For 8 crystals of space group Pmmm, the densities of states near the Fermi level were calculated with TPSS, using VASP. The results are given in the table below. All calculations used structures that had been relaxed beforehand with r2SCAN. No calculation was needed for the mean atomic mass, since it follows from the formula.

| crystal | mean atomic mass (u) | DOS within 0.2 eV of the Fermi level (states/eV per atom) |
|---|---|---|
| Ti2AlCu | 47 | 0.875 |
| Ti2SiGe | 49 | 0.589 |
| Ti3VSi2Ge2 | 49 | 0.648 |
| Ti3NbSi2Ge2 | 55 | 0.592 |
| ZrHfTi2Si4 | 60 | 0.516 |
| Ti3TaSi2Ge2 | 66 | 0.596 |
| Hf2NbVC4 | 69 | 0.399 |
| Zr2SiGe | 71 | 0.412 |

In most cases, a higher density of states near the Fermi level goes together with a lower mean atomic mass. Compare Ti3TaSi2Ge2 and Ti2SiGe: the density of states near the Fermi level is higher for Ti3TaSi2Ge2 (0.596 states/eV per atom as opposed to 0.589 states/eV per atom), yet the mean atomic mass of Ti3TaSi2Ge2 is higher, at 66 u against 49 u. The calculations do not establish that every crystal here can be made, and a few exist only on paper.